Calculated change in volume per atom and distance to the site's neighbours of zinc-doped crystals

For 7 zinc-doped crystals, the table lists change in volume per atom and distance to the site's neighbours. These are calculated values, obtained with PBEsol in VASP.

| crystal | crystal structure | defect | change in volume (%) | mean distance to neighbours (Å) |
|---|---|---|---|---|
| Al2AsP | R3m | Zn-doped, −1% biaxial strain in the (0001) plane, cell of 28 atoms | 0.5 | 2.40 |
| Al2O3 | R-3c | Zn-doped, cell of 40 atoms | 1.3 | 2.04 |
| Pd4Pt2Si3 | Amm2 | Zn-doped, cell of 36 atoms | 0.2 | 2.54 |
| Li3BN2 | P4_2/mnm | Zn-doped, cell of 24 atoms | 6.8 | 1.75 |
| GaInAs2 | Cm | Zn-doped, cell of 24 atoms | −2.7 | 2.44 |
| Al2Ga3Sb5 | R3m | Zn-doped, cell of 30 atoms | −0.5 | 2.61 |
| AgSbO3 | Fd-3m | Zn-doped, cell of 40 atoms | 0.1 | 2.41 |

The table suggests that the change in volume per atom tends to be smaller in crystals whose distance to the site's neighbours is larger, at least as a rule. Zn-doped Pd4Pt2Si3 goes against this: its distance to the site's neighbours is larger than that of Zn-doped GaInAs2 (2.54 Å against 2.44 Å), yet its change in volume per atom is larger (0.2 % against −2.7 %). Zn-doped Li3BN2 has the largest change in volume per atom in the table, at 6.8 %, and Zn-doped GaInAs2 the smallest, at −2.7 %.